## Calculated band gap, ionisation energy and electron affinity of films with (10-10) faces

Listed below are 7 films with (10-10) faces with their band gap, ionisation energy and electron affinity. The values were calculated in CP2K 2026.2 at the PBEsol level.

| crystal | crystal structure | film | band gap (eV) | ionisation energy (eV) | electron affinity (eV) |
|---|---|---|---|---|---|
| BaCa2F6(10-10) | P-3m1 | 10.5 Å | 5.812 | 6.953 | 1.1 |
| ZnS(10-10) | wurtzite | 13.1 Å | 2.185 | 5.984 | 3.8 |
| Sc4Al2Ga3N9(10-10) | – | 8 Å, Al at the surface | 0.640 | 5.371 | 4.7 |
| CdPbSe2(10-10) | P6_3mc | 11.0 Å | 1.208 | 5.322 | 4.1 |
| Mg2Zn3SnO6(10-10) | – | 10 Å, Sn at the surface | 1.036 | 5.287 | 4.3 |
| SiC(10-10) | P6_3mc | 10.7 Å, H-capped | 2.653 | 4.978 | 2.3 |
| Sc2GaN3(10-10) | – | 8 Å, Sc at the surface | 0.780 | 4.309 | 3.5 |

In most cases, a larger band gap went with a smaller electron affinity. The tendency did not hold for CdPbSe2(10-10) and Sc2GaN3(10-10). CdPbSe2(10-10) had a band gap of 1.208 eV and an electron affinity of 4.1 eV, while Sc2GaN3(10-10) had 0.780 eV and 3.5 eV, so the larger band gap came with the larger electron affinity. The band gap ranged from 0.640 eV for Sc4Al2Ga3N9(10-10) to 5.812 eV for BaCa2F6(10-10).